Using VASP, PBEsol calculations were carried out for 7 films that contain indium. The table holds their calculated band gap and mean nearest-neighbour distance.

```
crystal            crystal structure                   film  band gap (eV)  mean nearest-neighbour distance (Å)
InNi2Bi(100)                  Pmn2_1                  8.1 Å            0.0                                 2.56
Zr2InNi2(100)                 P4/mbm                 10.7 Å            0.0                                 2.58
GaIn4As4P(11-20)                 R3m                  6.3 Å            0.4                                 2.54
YInP2(110)                         –  8 Å, Y at the surface            0.5                                 2.61
Al5InAs6(010)                     Cm                 12.2 Å            0.9                                 2.46
Al3In2AsP4(11-20)                R3m                  8.0 Å            1.3                                 2.39
AlGaInN3(001)                   P2_1                  9.8 Å            1.6                                 1.90
```

Where the band gap was larger, the mean nearest-neighbour distance was usually smaller. Against this, YInP2(110) had a larger band gap than InNi2Bi(100) (0.5 eV and 0.0 eV), while its mean nearest-neighbour distance was larger (2.61 Å and 2.56 Å). The mean nearest-neighbour distance was largest for YInP2(110), with 2.61 Å, and smallest for AlGaInN3(001), with 1.90 Å.